For 6 crystals of space group P3m1 we compute the band gaps with PBEsol, using Elk 10.4.9, and collect the results in the table below. The crystal structures used here come from an earlier relaxation with LDA. Unlike the other columns, the mean atomic mass requires no calculation, since the formula determines it.

```
crystal,band gap (eV),mean atomic mass (u)
YScInN3,1.103,48
CdCuO2,0.000,52
GaBSb2,0.000,81
YScGaN3,0.683,41
YScAlN3,0.181,34
CdHgSeS,0.000,106
```

A larger band gap tends to go with a lower mean atomic mass in this table. YScInN3 and YScAlN3 depart from the trend. With a band gap of 1.103 eV, YScInN3 exceeds YScAlN3 (0.181 eV), yet the mean atomic mass of YScInN3, 48 u, is higher than that of YScAlN3, 34 u.

The series YScAlN3 0.181 eV, YScGaN3 0.683 eV, YScInN3 1.103 eV changes only one element, moving down its group, and the band gap grows at each step. For the 3 crystals that contain yttrium, the band gap averages 0.656 eV. The remaining crystals average 0.000 eV.